### Minimum direct gaps, crystals of space group Cm

Listed below are 11 crystals of space group Cm. Their minimum direct gaps were calculated in Quantum ESPRESSO 7.5 with PBE. Mean atomic mass comes from the formula alone.

```
crystal     mean atomic mass (u)  minimum direct gap (eV)
Al8Sb3As5                     60                      0.7
ScAlGaInS6                    45                      1.3
Hf2Si2SO7                     46                      3.7
YSc2In3N6                     51                      1.5
Ba3SrBr4O2                    85                      3.5
Zn6Se5S                       68                      1.3
AlIn3As2P2                    73                      0.4
Si7Ge4Sn3                     60                      0.4
Y2AlInN4                      47                      1.4
AlGa4P5                       46                      1.8
Al2Ga3SbN6                    39                      0.6
```

For the 6 crystals that contain aluminium, the mean minimum direct gap is 1.0 eV, compared with 2.1 eV for the rest. In this table, minimum direct gap does not follow mean atomic mass in any clear way.